## Properties of crystals of space group Amm2 that contain oxygen: lattice parameter b, formation energy and mean nearest-neighbour distance

Listed here are 15 crystals of space group Amm2 that contain oxygen with their lattice parameter b, formation energy and mean nearest-neighbour distance. The values were calculated with LAK, using VASP 6.6.1.

```
crystal         b (Å)  formation energy (eV/atom)  mean nearest-neighbour distance (Å)
SnPbBi2Cl2O4   5.6269                       -1.54                               2.4849
SnPbSb2Cl2O4   5.5903                       -1.56                               2.3960
SnPbBiSbCl2O4  5.5885                       -1.56                               2.3994
ScPb2BiO6      5.9721                       -1.86                               2.1448
Li8SiGeO8      7.6926                       -2.39                               1.8154
ScNbPb2O6      5.9050                       -2.61                               2.0575
ScTaPb2O6      5.8649                       -2.73                               2.0531
HfTiPb2O6      5.8012                       -2.81                               2.0321
K2TaNbO6       7.9961                       -2.97                               2.1034
KScTi2O6       5.4778                       -3.22                               1.9870
KYTi2O6        5.5190                       -3.35                               2.0413
KScZr2O6       5.7520                       -3.38                               2.1000
KScHf2O6       5.6882                       -3.48                               2.0905
KYHf2O6        5.7396                       -3.60                               2.1395
SrZrO3         5.8983                       -3.62                               2.1844
```

The mean nearest-neighbour distance and the lattice parameter b show no clear relation in this table. Descending a group in one element gives the series KScTi2O6 5.4778 Å, KScZr2O6 5.7520 Å, KScHf2O6 5.6882 Å, yet the lattice parameter b follows no single direction. No crystal in the table exceeds the lattice parameter b of K2TaNbO6, which is 7.9961 Å, and none falls below that of KScTi2O6, which is 5.4778 Å.